# Computed values of lattice parameter a and band gap across crystals of space group I-42m that contain oxygen

Calculations with LDA in GPAW were carried out for 8 crystals of space group I-42m that contain oxygen. The table gives the resulting lattice parameter a and band gap.

| crystal | a (Å) | band gap (eV) |
|---|---|---|
| KScNb2O6 | 5.41 | 0.0 |
| KYNb2O6 | 5.48 | 0.0 |
| KLaNb2O6 | 5.58 | 0.0 |
| CaTi2PbO6 | 5.38 | 1.8 |
| SrTi2PbO6 | 5.46 | 1.8 |
| TiSn3O8 | 4.92 | 2.2 |
| ScAl2BiO6 | 5.14 | 2.7 |
| Zr3TiO8 | 4.97 | 3.4 |

Across the table, the band gap tends to decrease as the lattice parameter a increases, though not in every case. One departure from the trend concerns SrTi2PbO6 and KScNb2O6. With a lattice parameter a of 5.46 Å, SrTi2PbO6 lies above KScNb2O6 at 5.41 Å, but its band gap, 1.8 eV, is larger than that of KScNb2O6, 0.0 eV. The largest lattice parameter a in the table belongs to KLaNb2O6 (5.58 Å), the smallest to TiSn3O8 (4.92 Å).

These results do not demonstrate that all of the crystals can be made, and some exist only as hypothetical structures.